This page collects calculated minimum direct gaps for 11 crystals of space group R3m. The calculations used PBE0 as implemented in VASP. Structure relaxation was done earlier, with r2SCAN. The column for mean atomic mass is taken from the formula of each crystal rather than calculated.

| crystal | minimum direct gap (eV) | mean atomic mass (u) |
|---|---|---|
| GaInSb2 | 0.744 | 107.02 |
| AlGaIn3Sb5 | 0.837 | 105.00 |
| CdHg3S4 | 1.212 | 105.30 |
| AlGaIn3As5 | 1.220 | 81.58 |
| Mg3Pb5SeS7 | 1.775 | 88.27 |
| AlGaIn3N5 | 1.909 | 51.12 |
| AlGaIn3P5 | 2.297 | 59.60 |
| LiAlSe2 | 2.391 | 47.97 |
| ZrSiC2 | 2.431 | 35.83 |
| Be4CdS5 | 3.607 | 30.88 |
| NaPCO | 4.834 | 20.49 |

NaPCO has the largest minimum direct gap, at 4.834 eV. GaInSb2 has the smallest, at 0.744 eV. Sorting by minimum direct gap roughly reverses the order by mean atomic mass: a larger minimum direct gap mostly goes with a lower mean atomic mass.

The tendency does not hold for CdHg3S4 and AlGaIn3Sb5. With a minimum direct gap of 1.212 eV against 0.837 eV, CdHg3S4 still has a mean atomic mass of 105.30 u, which is higher than the 105.00 u of AlGaIn3Sb5. The minimum direct gap follows no single direction down the group: AlGaIn3N5 1.909 eV, AlGaIn3P5 2.297 eV, AlGaIn3As5 1.220 eV, AlGaIn3Sb5 0.837 eV.